**Crystals that contain molybdenum: densities of states near the Fermi level**

The densities of states near the Fermi level given here for 17 crystals that contain molybdenum were calculated, with SCAN as the method and VASP as the code. All structures were first relaxed with PBEsol and then used as they were. The mean atomic mass is listed for reference and follows from the formula, not from any calculation.

| crystal | structure | DOS within 0.2 eV of the Fermi level (states/eV per atom) | mean atomic mass (u) |
|---|---|---|---|
| MoSi3C4 | P3m1 | 0.158 | 28.53 |
| Y2MoN2O2 | P-6m2 | 0.183 | 47.68 |
| HfVMoC2 | R3m | 0.279 | 69.88 |
| MoN | P6_3/mmc | 0.343 | 54.98 |
| WMo4As4P | Cm | 0.386 | 89.83 |
| Ti4MoN5 | R-3m | 0.401 | 35.75 |
| MoSiC2 | P6_3mc | 0.401 | 37.01 |
| AuMo2BiO6 | Pmm2 | 0.404 | 69.38 |
| Mo3Ge | Pm-3n | 0.483 | 90.12 |
| VMo3 | Cmmm | 0.508 | 84.70 |
| Pt6WMo2 | C2/m | 0.518 | 171.80 |
| VMoC2 | R-3m | 0.536 | 42.73 |
| MoSb2 | Pnnm | 0.717 | 113.16 |
| Ni2PtMo3 | Cmmm | 0.853 | 100.05 |
| NiCu2Ru3Mo2 | C222 | 0.881 | 85.11 |
| Ru6WMo | P-6m2 | 0.942 | 110.78 |
| NiRuMo6 | Pm-3 | 1.134 | 91.93 |

The density of states near the Fermi level and the mean atomic mass broadly follow each other in this table: where one is higher, the other is mostly higher. Compare VMoC2 and WMo4As4P: VMoC2 has a higher density of states near the Fermi level, 0.536 states/eV per atom against 0.386 states/eV per atom, and still its mean atomic mass of 42.73 u is lower than the 89.83 u of WMo4As4P. Splitting the table helps here: 3 crystals contain ruthenium, with a mean density of states near the Fermi level of 0.986 states/eV per atom, while the other crystals average 0.441 states/eV per atom. VMo3 and Pt6WMo2 have nearly the same density of states near the Fermi level (0.508 states/eV per atom and 0.518 states/eV per atom), but clearly different mean atomic mass: 84.70 u against 171.80 u. At the top of the range in density of states near the Fermi level sits NiRuMo6 with 1.134 states/eV per atom, and at the bottom MoSi3C4 with 0.158 states/eV per atom.